Band gaps computed for a set of crystals that contain cadmium

The values of band gaps shown here for 17 crystals that contain cadmium were obtained from calculations with WC, run in ABINIT 10.8.3. Structural relaxation was carried out in advance with r2SCAN, and the values were calculated for those structures. The mean atomic mass depends only on the formula of a crystal and is therefore not part of the calculated results.

```
crystal                     band gap (eV)  mean atomic mass (u)
YCdAu2 (Heusler)                      0.0                 148.8
CdPbTeSe (P3m1)                       0.7                 131.5
CsCdI3 (cubic perovskite)             0.0                 125.2
AlTlCdTe4 (I-4)                       0.5                 122.0
Cs2Cd2I5Br (I4/mmm)                   0.0                 120.5
CdTe (zinc blende)                    0.5                 120.0
CdHgTeS (P3m1)                        0.0                 118.2
AlInCdTe4 (I-4)                       1.3                 109.2
CsCdIBr2 (P4/mmm)                     0.2                 106.4
CsCdBr3 (cubic perovskite)            0.6                  97.0
Cd5TeSe2S2 (I-4m2)                    0.3                  91.2
CsCd4P3 (P4/mmm)                      0.4                  84.4
ZnCdSeS (Pmm2)                        0.8                  72.2
CsCdCl3 (cubic perovskite)            1.6                  70.3
MgCdSeS (Pmm2)                        1.5                  61.9
BeCdSeS (Pmm2)                        1.4                  58.1
ZnCdSi2O6 (R3)                        3.0                  33.0
```

Crystals with a larger band gap tend to have a lower mean atomic mass, though not in every case. The comparison of CdPbTeSe with CsCdIBr2 runs against the tendency: the band gap of CdPbTeSe is larger (0.7 eV against 0.2 eV), whereas its mean atomic mass is higher (131.5 u against 106.4 u). Of the crystals in the table, 3 contain iodine. Their mean band gap is 0.1 eV, against 0.9 eV for the others. Within the series CsCdCl3 1.6 eV, CsCdBr3 0.6 eV, CsCdI3 0.0 eV, where one element is replaced by the next one down its group, the band gap decreases every time. Calculations of this kind do not show whether all of these crystals can be made, and some of them exist only on paper.